For 12 crystals with the cubic perovskite structure, the minimum direct gaps were calculated with PBE in CP2K 2026.2, and the results are collected below. The crystal structures had been relaxed beforehand with a different method, PBEsol. Unlike the other columns, the mean atomic mass is not calculated but taken from the chemical formula.

| crystal | minimum direct gap (eV) | mean atomic mass (u) |
|---|---|---|
| PbTiO3 | 1.5 | 60.61 |
| KSnF3 | 1.6 | 42.96 |
| BaTiO3 | 1.9 | 46.64 |
| GaBiO3 | 1.9 | 65.34 |
| PbZrO3 | 2.4 | 69.28 |
| NaNbO3 | 2.4 | 32.78 |
| LaScO3 | 2.7 | 46.37 |
| BaZrO3 | 3.4 | 55.31 |
| LaAlO3 | 3.5 | 42.78 |
| LaGaO3 | 3.5 | 51.33 |
| CsCdF3 | 4.5 | 60.46 |
| CsSrF3 | 6.4 | 55.50 |

The minimum direct gap does not follow the mean atomic mass in any clear way here. The comparison of PbTiO3 with CsCdF3 shows that a similar mean atomic mass (60.61 u and 60.46 u) does not imply a similar minimum direct gap (1.5 eV and 4.5 eV). Among these crystals, PbTiO3 has the smallest minimum direct gap, 1.5 eV, and CsSrF3 the largest, 6.4 eV.